Listed below are 13 films with (110) faces that contain oxygen with their band gap, mean nearest-neighbour distance and electron affinity. All values were computed with PBEsol using VASP 6.6.1.

```
crystal          crystal structure                     film  band gap (eV)  mean nearest-neighbour distance (Å)  electron affinity (eV)
SiO2(110)                    I-42d                    5.3 Å           4.10                                1.632                     3.4
SnSiO4(110)                 C222_1                   10.2 Å           2.49                                1.698                     5.9
Zn2SiO4(110)                 I-42d                    7.5 Å           2.34                                1.700                     5.3
LuVO4(110)                I4_1/amd                    4.9 Å           3.04                                1.786                     4.7
YVO4(110)                 I4_1/amd                   10.1 Å           2.75                                1.801                     4.8
Cd2As2SeO6(110)                  –  11 Å, Se at the surface           1.62                                1.847                     4.7
TaNO(110)                     C2/m                   11.1 Å           2.13                                1.908                     4.3
Ba2MgSO6(110)                Fm-3m                   11.0 Å           1.25                                1.938                     3.8
ZrHfO4(110)                 I4_1/a                    7.1 Å           3.52                                2.006                     2.3
Mg2Cd3O5(110)                    –   9 Å, Mg at the surface           0.93                                2.044                     4.4
NaSbO2(110)                   C2/c                    9.2 Å           1.73                                2.062                     2.3
Mg3Zn2O5(110)               I4/mmm                    4.2 Å           1.69                                2.101                     3.1
K2HgO2(110)                 I4/mmm                    8.3 Å           2.24                                2.230                     2.0
```

Of the crystals listed, K2HgO2(110) has the largest mean nearest-neighbour distance (2.230 Å) and SiO2(110) the smallest (1.632 Å). Crystals with a larger electron affinity tend to have a smaller mean nearest-neighbour distance. An exception is Cd2As2SeO6(110): its electron affinity is larger than that of SiO2(110) (4.7 eV against 3.4 eV), yet its mean nearest-neighbour distance is larger (1.847 Å against 1.632 Å).